Using VASP, the densities of the 7 crystals of the CdI2 type that contain antimony collected in this table were computed with PBE. The mean atomic mass is not a calculated result but follows directly from the chemical formula.

| crystal | mean atomic mass (u) | density (g/cm³) |
|---|---|---|
| PtSb2 | 146.20 | 9.8 |
| ReSb2 | 143.24 | 8.9 |
| WSb2 | 142.45 | 10.2 |
| MoSb2 | 113.16 | 8.3 |
| GaSb2 | 104.41 | 6.7 |
| CuSb2 | 102.36 | 7.3 |
| Ge2Sb | 89.01 | 6.4 |

Moving to entries with a higher density, one usually finds that the mean atomic mass is higher as well. Compared with PtSb2, WSb2 has a higher density (10.2 g/cm³ vs. 9.8 g/cm³) and still a lower mean atomic mass (142.45 u vs. 146.20 u), contrary to the trend. Although its atoms are heavier, PtSb2 is the less dense of the two, because they take up more room, with a volume per atom of 24.8 Å³ against 23.2 Å³ for WSb2. Density is the mean atomic mass divided by the volume per atom, and here the difference in volume outweighs the difference in mass. Of all entries, Ge2Sb has the lowest density at 6.4 g/cm³, whereas WSb2 reaches 10.2 g/cm³, the highest density listed.